## Crystals that contain tantalum compared by mean nearest-neighbour distance and maximum zone-centre phonon frequency without LO shift

Calculations with PBEsol in the unnamed plane-wave code supplied the mean nearest-neighbour distance and maximum zone-centre phonon frequency without LO shift for the 10 crystals that contain tantalum listed here.

| crystal | structure | mean nearest-neighbour distance (Å) | max. phonon at Γ, no LO shift (cm⁻¹) |
|---|---|---|---|
| Ti2TaSi6 | C222 | 2.55 | 406.9 |
| Ta2SeS | P-6m2 | 2.52 | 348.9 |
| Ta3GeO8 | I-42m | 1.97 | 743.3 |
| TaInN2 | P3m1 | 2.01 | 741.9 |
| ZrTaAl2 | P4/mmm | 2.87 | 312.4 |
| TiTaCu2 | P4/mmm | 2.61 | 222.4 |
| Hf3TaC4 | P4/mmm | 2.25 | 666.1 |
| TaNbAl6 | C2/m | 2.70 | 370.5 |
| TaWO4 | Cmmm | 1.99 | 726.0 |
| TaVC2 | P4/mmm | 2.15 | 699.8 |

The spread in mean nearest-neighbour distance is bounded by Ta3GeO8, at 1.97 Å, and ZrTaAl2, at 2.87 Å. A larger mean nearest-neighbour distance usually goes along with a lower maximum zone-centre phonon frequency without LO shift, although the pattern is not strict. One departure from the rule concerns Ti2TaSi6 and Ta2SeS. Although Ti2TaSi6 has the larger mean nearest-neighbour distance (2.55 Å, compared with 2.52 Å), its maximum zone-centre phonon frequency without LO shift of 406.9 cm⁻¹ is higher than the 348.9 cm⁻¹ of Ta2SeS.